**How crystals that contain hafnium differ in densities of states near the Fermi level**

Here are 8 crystals that contain hafnium, with their densities of states near the Fermi level as calculated with HSE06 using the unnamed plane-wave code. Structural relaxation was done beforehand, with r2SCAN. Unlike the other columns, the mean atomic mass needs no calculation, since the formula alone fixes it.

```json
[
  {"crystal": "Hf2TiTaN2 (Amm2)", "mean atomic mass (u)": 102.3, "DOS within 0.2 eV of the Fermi level (states/eV per atom)": 0.305},
  {"crystal": "ZrHf3CN3 (Amm2)", "mean atomic mass (u)": 85.1, "DOS within 0.2 eV of the Fermi level (states/eV per atom)": 0.235},
  {"crystal": "Hf2Al3Rh (R-3m)", "mean atomic mass (u)": 90.1, "DOS within 0.2 eV of the Fermi level (states/eV per atom)": 0.526},
  {"crystal": "HfMo2C3 (P-3m1)", "mean atomic mass (u)": 67.7, "DOS within 0.2 eV of the Fermi level (states/eV per atom)": 0.453},
  {"crystal": "HfNbSi (Ima2)", "mean atomic mass (u)": 99.8, "DOS within 0.2 eV of the Fermi level (states/eV per atom)": 0.475},
  {"crystal": "Hf3C2N (P-3m1)", "mean atomic mass (u)": 95.6, "DOS within 0.2 eV of the Fermi level (states/eV per atom)": 0.127},
  {"crystal": "ZrHfRuN3 (P3m1)", "mean atomic mass (u)": 68.8, "DOS within 0.2 eV of the Fermi level (states/eV per atom)": 0.276},
  {"crystal": "Hf3TaC4 (Pm-3m)", "mean atomic mass (u)": 95.6, "DOS within 0.2 eV of the Fermi level (states/eV per atom)": 0.136}
]
```

Looking at density of states near the Fermi level alone, Hf2Al3Rh leads with 0.526 states/eV per atom, and Hf3C2N trails with 0.127 states/eV per atom. Set side by side, the densities of states near the Fermi level and mean atomic masses in the table do not follow each other in any obvious way. Among the 4 crystals that contain nitrogen, the mean density of states near the Fermi level is 0.236 states/eV per atom. For all the others it is 0.398 states/eV per atom.

Not every crystal listed here is guaranteed to be makeable. Calculations of this kind cannot settle that, and some exist only on paper.